The table lists the net spin moment per atom and density of states near the Fermi level of 10 crystals of space group Amm2, calculated with LAK in VASP 6.6.1. Relaxation of the structures was done separately, with PBEsol, before the present calculations. Unlike the other columns, the mean atomic mass requires no calculation, only the formula.

```
crystal     mean atomic mass (u)  net moment per atom (μB)  DOS within 0.2 eV of the Fermi level (states/eV per atom)
Mn3W3B4                    75.96                       0.7                                                      0.294
Fe3Pt2Re3                 139.54                       0.9                                                      0.792
Fe4Co2NiPt                 74.38                       2.1                                                      0.642
CrW2As2C                   96.92                       0.3                                                      0.400
CrW2CO2                    77.28                       0.5                                                      0.440
VPb2SbO6                   68.31                       0.2                                                      0.271
Fe3Pd2Re3                 117.38                       0.9                                                      0.756
GaFe4Os2Sn                 99.03                       1.6                                                      0.419
Co4NiPd3                   76.71                       1.2                                                      0.742
VWO5                       44.97                       0.1                                                      0.175
```

No crystal in the table exceeds the density of states near the Fermi level of Fe3Pt2Re3, which is 0.792 states/eV per atom. None falls below that of VWO5, which is 0.175 states/eV per atom. Where the mean atomic mass is higher, the density of states near the Fermi level is mostly higher too. The trend does not hold for CrW2As2C against Fe4Co2NiPt. Although CrW2As2C has a higher mean atomic mass, 96.92 u compared with 74.38 u, its density of states near the Fermi level of 0.400 states/eV per atom is lower than the 0.642 states/eV per atom of Fe4Co2NiPt. A further exception is GaFe4Os2Sn, which has a higher mean atomic mass than Co4NiPd3 (99.03 u against 76.71 u), yet its density of states near the Fermi level is lower: 0.419 states/eV per atom against 0.742 states/eV per atom. For the 3 entries that contain oxygen, the mean density of states near the Fermi level comes to 0.295 states/eV per atom. For the rest it is 0.578 states/eV per atom.